## Results table: outward shift of the neighbours and defect formation energy of sulfur vacancies

Below are 12 sulfur vacancies with their outward shift of the neighbours and defect formation energy, as calculated using MACE with MACE-MPA-0+D3(BJ).

```
crystal     crystal structure                                                                                 defect  mean outward shift of neighbours (Å)  defect formation energy (eV)
Na2SO4                   Fddd                                                            S vacancy, cell of 27 atoms                                 -0.20                         14.76
MgZn2Cd3S6               P3m1                                              S vacancy (site 1 of 6), cell of 35 atoms                                  0.01                          3.43
WMoS4                   P-6m2  S vacancy (next to 3 Mo), +2.25% biaxial strain in the (0001) plane, cell of 23 atoms                                  0.01                          3.13
GeSn2Se4S2                  –                             S vacancy (next to 2 Ge and 1 Sn), sheet, cell of 26 atoms                                  0.25                          0.85
WMo3Se2S6               P-6m2                                              S vacancy (site 2 of 3), cell of 35 atoms                                  0.02                          3.01
W2Se3S                   P3m1                                                            S vacancy, cell of 23 atoms                                 -0.08                          3.65
Mo2SeS3                Pmn2_1                                              S vacancy (site 3 of 3), cell of 23 atoms                                  0.00                          3.15
WMoTe2S2                P-6m2                                                            S vacancy, cell of 23 atoms                                 -0.02                          3.70
SnSeS                    P3m1                                                            S vacancy, cell of 26 atoms                                  0.10                          1.83
HfSeS                    P3m1                                              S vacancy (site 2 of 3), cell of 35 atoms                                  0.13                          3.85
MgZnCd2S4                P3m1                                    S vacancy (next to 1 Mg and 3 Zn), cell of 31 atoms                                 -0.05                          4.19
Zn2SeS                   P3m1                                              S vacancy (site 1 of 2), cell of 31 atoms                                 -0.11                          4.03
```

Outward shift of the neighbours and defect formation energy tend to move in opposite directions here, with some exceptions. One exception: the S vacancy in HfSeS has the larger outward shift of the neighbours (0.13 Å against 0.00 Å for the S vacancy in Mo2SeS3), yet its defect formation energy (3.85 eV) is higher than that of the S vacancy in Mo2SeS3 (3.15 eV). Energies are for neutral defects, with the pure elements as the source and sink of atoms.